# Table of density, volume per atom, minimum optical phonon frequency and formation energy for crystals that contain silver

Listed here are 11 crystals that contain silver with their density, volume per atom, minimum optical phonon frequency and formation energy. The values come from calculations with PBEsol, run in the unnamed plane-wave code.

\begin{tabular}{lrrrrr}
\hline
crystal & structure & density (g/cm³) & volume per atom (Å³) & min. optical phonon at Γ (cm⁻¹) & formation energy (eV/atom) \\
\hline
Zn2Ag & I4/mcm & 8.0 & 16.5 & -33.9 & 0.1254 \\
CuAgBr2 & R-3m & 6.7 & 20.4 & -26.6 & -0.2702 \\
HfAg3 & P6\_3/mmc & 11.6 & 17.9 & 17.9 & 0.1263 \\
AgAuSn8 & C222 & 8.4 & 24.9 & 24.8 & -0.0728 \\
Ba2Ag2BiP & P-6m2 & 7.1 & 28.7 & 30.5 & -0.6706 \\
TiGa2Ag & P3m1 & 7.4 & 16.6 & 38.7 & -0.0497 \\
In2CuAgS4 & I-4 & 4.9 & 22.2 & 49.4 & -0.4763 \\
TaAgS3 & R3c & 6.5 & 19.6 & 51.7 & -0.5865 \\
In3CuAg & P3m1 & 8.3 & 20.6 & 61.8 & 0.0364 \\
Ca3Ag3Sb2P & P-6 & 6.0 & 22.2 & 63.2 & -0.7490 \\
TiAgPtRu & F-43m & 12.5 & 15.0 & 131.9 & -0.1999 \\
\hline
\end{tabular}

Of the crystals listed, TiAgPtRu has the highest density, 12.5 g/cm³, and In2CuAgS4 the lowest, 4.9 g/cm³. Crystals with a higher formation energy tend to have a higher density as well. Zn2Ag runs against this tendency: its formation energy of 0.1254 eV/atom is higher than that of TiAgPtRu (-0.1999 eV/atom), yet its density, 8.0 g/cm³, is lower than the 12.5 g/cm³ of TiAgPtRu. Similar formation energy does not imply similar density: Zn2Ag (0.1254 eV/atom, 8.0 g/cm³) and HfAg3 (0.1263 eV/atom, 11.6 g/cm³) show this. Imaginary phonon frequencies appear in the table with a negative sign. If one is present, the structure is not stable in the form shown.